## Values of maximum atomic spin moments for crystals of space group P6/mmm

For 11 crystals of space group P6/mmm, the table gives the maximum atomic spin moments as calculated with PBEsol in VASP. Only the mean atomic mass is taken directly from the formula.

| crystal | mean atomic mass (u) | max. spin moment of an atom (μB) |
|---|---|---|
| GaFe2 | 60.5 | 2.0 |
| AlFe2 | 46.2 | 1.8 |
| LuCo3Ag2 | 94.6 | 1.5 |
| GdFe5 | 72.7 | 6.7 |
| FeCoSn2 | 88.0 | 1.8 |
| GdRh5 | 112.0 | 6.8 |
| MnCoGe2 | 64.8 | 1.8 |
| EuGa2 | 97.1 | 6.5 |
| HfFe6Ge6 | 73.0 | 1.3 |
| RuSn | 109.9 | 0.4 |
| CrP2 | 38.0 | 2.0 |

At the extremes of maximum atomic spin moment stand GdRh5 with 6.8 μB and RuSn with 0.4 μB. No clear relation between mean atomic mass and maximum atomic spin moment emerges from the table.